Below are 8 crystals of three elements. Their volume per atom and band gap were calculated with vdW-DF-C09. The program was SIESTA 5.4.2. The mean atomic mass comes from the formula alone. No calculation was needed for it.

| crystal | structure | mean atomic mass (u) | volume per atom (Å³) | band gap (eV) |
|---|---|---|---|---|
| Ta3VO10 | Pm | 53.8 | 13.381 | 1.40 |
| Ti3NiSi8 | Pm-3m | 35.6 | 16.543 | 0.00 |
| TiNbN2 | P-6m2 | 42.2 | 10.184 | 0.00 |
| MoTeSe | Pm | 100.8 | 22.956 | 0.65 |
| YNbO4 | C2/m | 41.0 | 15.202 | 3.19 |
| NaTaO3 | cubic perovskite | 50.4 | 12.343 | 2.17 |
| ZnCd4Te5 | Imm2 | 115.3 | 33.342 | 0.74 |
| AgNbO3 | cubic perovskite | 49.8 | 12.450 | 1.30 |

In this table the band gap and the volume per atom show no clear relation. Averaged over the 4 crystals that contain oxygen, the band gap is 2.02 eV. Averaged over the others, it is 0.35 eV.